## Computed values of formation energy, mean nearest-neighbour distance and density for crystals that contain tungsten

We start with 12 crystals that contain tungsten. Their formation energy, mean nearest-neighbour distance and density were calculated with rev-vdW-DF2 in Quantum ESPRESSO, and the table shows the results. The column with the mean atomic mass follows from the formula alone, not from the calculations.

| crystal | formation energy (eV/atom) | mean nearest-neighbour distance (Å) | mean atomic mass (u) | density (g/cm³) |
|---|---|---|---|---|
| W4Mo (R-3m) | -0.003 | 2.741 | 166.26 | 17.4 |
| WSnTe4 (P-6m2) | 0.048 | 2.921 | 135.49 | 7.9 |
| WMo2SnTe8 (P3m1) | -0.103 | 2.829 | 126.27 | 7.8 |
| WMoTe3S (P3m1) | -0.324 | 2.642 | 115.77 | 8.2 |
| W2Sn2Te3Se5 (P3m1) | -0.111 | 2.731 | 115.23 | 7.6 |
| NbW3Se8 (P-6m2) | -0.624 | 2.559 | 106.35 | 8.4 |
| WSeS (Cm) | -0.758 | 2.463 | 98.29 | 8.4 |
| WMoSe2S2 (Pm) | -0.805 | 2.455 | 83.64 | 7.2 |
| WS2 (P6_3/mmc) | -0.966 | 2.417 | 82.65 | 7.6 |
| WMo3Te2S6 (Imm2) | -0.789 | 2.464 | 76.60 | 6.3 |
| WMoS4 (Pmma) | -1.004 | 2.412 | 68.01 | 6.3 |
| HfWMo2S8 (P-6m2) | -1.081 | 2.446 | 67.56 | 6.0 |

The formation energy ranges from -1.081 eV/atom for HfWMo2S8 up to 0.048 eV/atom for WSnTe4. As a rule, though not without exceptions, the crystals whose mean nearest-neighbour distance is larger also have a higher formation energy.

One exception is worth pointing out: WMo2SnTe8 has a larger mean nearest-neighbour distance than W4Mo (2.829 Å against 2.741 Å), but its formation energy is lower, -0.103 eV/atom compared with -0.003 eV/atom. Taking the mean formation energy of the 7 crystals that contain sulfur gives -0.818 eV/atom, and the same mean for all the others gives -0.159 eV/atom.